The values in the table come from PBEsol calculations in ABINIT and give the density, formation energy and mean nearest-neighbour distance of 19 crystals that contain carbon. The mean atomic mass in the table is not a result of the calculations but follows from the formula.

| crystal | structure | density (g/cm³) | formation energy (eV/atom) | mean atomic mass (u) | mean nearest-neighbour distance (Å) |
|---|---|---|---|---|---|
| TaWC2 | P3m1 | 12.254 | 0.3242 | 97.2 | 2.024 |
| SiGePbC | R3m | 7.453 | 0.2814 | 80.0 | 2.203 |
| SiGe2C3 | P3m1 | 5.095 | 0.1598 | 34.9 | 1.926 |
| Al2GeC | P6_3/mmc | 4.389 | −0.0531 | 34.7 | 2.243 |
| Ta2CrC3 | P-3m1 | 12.239 | −0.3854 | 75.0 | 2.147 |
| ZrAlWC | P6_3mc | 8.874 | −0.4318 | 78.5 | 2.321 |
| HfWC | P3m1 | 15.017 | −0.4625 | 124.8 | 2.173 |
| NbC | rock salt | 7.898 | −0.6390 | 52.5 | 2.226 |
| HfNbAlC | P-3m1 | 8.416 | −0.6568 | 77.6 | 2.374 |
| TaNbC2 | P4/nmm | 11.258 | −0.6726 | 74.5 | 2.212 |
| TiTaAlC | P6_3mc | 8.046 | −0.7211 | 67.0 | 2.298 |
| Zr3C2 | P6_3/mmc | 6.401 | −0.7753 | 59.5 | 2.257 |
| HfTa3C4 | P4/mmm | 14.232 | −0.7841 | 96.2 | 2.225 |
| HfTaC2 | R-3m | 13.806 | −0.8913 | 95.9 | 2.246 |
| ZrHf2C3 | P-3m1 | 10.810 | −0.9886 | 80.7 | 2.311 |
| Nb4CN3 | P4/mmm | 8.296 | −1.0683 | 53.2 | 2.192 |
| SiC2O6 | C222 | 2.785 | −1.4243 | 16.5 | 1.397 |
| SiC2O6 | C2 | 3.197 | −1.5595 | 16.5 | 1.399 |
| CaCO3 | R-3c | 2.742 | −2.3445 | 20.0 | 1.501 |

The mean atomic mass and the density largely go together: a higher mean atomic mass usually comes with a higher density. An exception is SiGePbC: its mean atomic mass of 80.0 u is higher than that of TaNbC2 (74.5 u), while its density of 7.453 g/cm³ is lower than that of TaNbC2 (11.258 g/cm³). Heavier atoms alone would make SiGePbC denser than TaNbC2. The larger room they take up, 17.821 Å³ per atom compared with 10.984 Å³, reverses this and makes SiGePbC the less dense of the two. Averaged over the 3 crystals that contain oxygen, the density is 2.908 g/cm³, compared with 9.655 g/cm³ for the rest.